We calculated the substitution energy and distance to the site's neighbours of 20 point defects in crystals that contain yttrium with PBEsol, using the unnamed plane-wave code, and collected the results in this table.

```
crystal    crystal structure                      defect  substitution energy (eV)  mean distance to neighbours (Å)
YScSi2O7                  C2  Al-doped, cell of 33 atoms                       2.7                           1.7543
Y2C3N6                  C2/m  Se-doped, cell of 33 atoms                       3.9                           1.7900
YCuO2                   R-3m  Ag-doped, cell of 28 atoms                       0.5                           2.0183
YScAlInO6                 R3  Sn-doped, cell of 40 atoms                       5.2                           2.0667
YGaO3                 P6_3cm   S-doped, cell of 30 atoms                       3.6                           2.2004
YN                 rock salt  Zr-doped, cell of 54 atoms                      -0.8                           2.3082
YSc2Ga2N5               R-3m  Cd-doped, cell of 30 atoms                       2.5                           2.3261
Y3Sc2InN6               P3m1  Mg-doped, cell of 36 atoms                       3.0                           2.3551
Y2Ti2O7                Fd-3m   P-doped, cell of 44 atoms                       7.2                           2.3933
Y2CO                    R-3m   N-doped, cell of 28 atoms                       3.6                           2.4483
LaYO3                    R32  Sr-doped, cell of 30 atoms                       4.0                           2.5156
YSc3InN5                I4mm  Ge-doped, cell of 50 atoms                       7.0                           2.5226
YPt2Ge2                 Cmme  Zn-doped, cell of 30 atoms                       0.0                           2.5355
YScInN3                 I4mm  Si-doped, cell of 30 atoms                       4.1                           2.5865
BaY2O4                spinel  Cs-doped, cell of 56 atoms                       4.9                           2.6385
LaYZn5Pd5               P3m1  Ga-doped, cell of 36 atoms                      -0.2                           2.6569
Y4ScAs5                 I4/m  Hf-doped, cell of 40 atoms                       0.5                           2.7596
KY2CuS4                 Cmcm  As-doped, cell of 32 atoms                       2.8                           2.8304
Y2Al3SiSn                 Cm  In-doped, cell of 28 atoms                       0.4                           2.9175
YP                 rock salt  Ba-doped, cell of 32 atoms                       2.9                           2.9549
```

The largest distance to the site's neighbours in the table belongs to Ba-doped YP, at 2.9549 Å, and the smallest distance to the site's neighbours belongs to Al-doped YScSi2O7, at 1.7543 Å. In this table, the distance to the site's neighbours and the substitution energy don't seem to be related in any clear way. Mg-doped Y3Sc2InN6 and P-doped Y2Ti2O7 nearly match in distance to the site's neighbours (2.3551 Å and 2.3933 Å), while their values of substitution energy, 3.0 eV and 7.2 eV, are clearly apart. The defect energies are for neutral defects, with atoms taken from or given to the pure elements.